## Elastic constant C33, net spin moment per atom and elastic constant C12 in crystals of space group R-3

This entry collects elastic constant C33, net spin moment per atom and elastic constant C12 for 11 crystals of space group R-3. None of the values is measured: I calculated all of them in the unnamed plane-wave code with r2SCAN.

```
crystal    C33 (GPa)  net moment per atom (μB)  C12 (GPa)
TiMnF6         63.09                      0.62        −17
MnNiF6        119.65                      0.62        −10
CoPtF6         91.82                      0.38         10
CoPtBr6        75.59                      0.38         16
CoPtCl6        89.61                      0.38         18
CoPtH6        116.05                      0.12         24
CaLa2MnO6     235.70                      0.30         98
La2MnCdO6     235.12                      0.30        127
La2MnNiO6     304.88                      0.50        148
HfNiO3        250.26                      0.40        175
TiNiO3        287.27                      0.40        177
```

I find the highest elastic constant C12 for TiNiO3 and the lowest for TiMnF6, at 177 GPa and −17 GPa respectively. A higher elastic constant C12 mostly goes with a higher elastic constant C33 in this table. Compare CoPtCl6 and MnNiF6. Although the elastic constant C12 of CoPtCl6 (18 GPa) is higher than that of MnNiF6 (−10 GPa), the elastic constant C33 of CoPtCl6 (89.61 GPa) is lower than that of MnNiF6 (119.65 GPa). Among the crystals that contain oxygen, 5 in all, the elastic constant C12 averages 145 GPa. The remaining crystals average 7 GPa.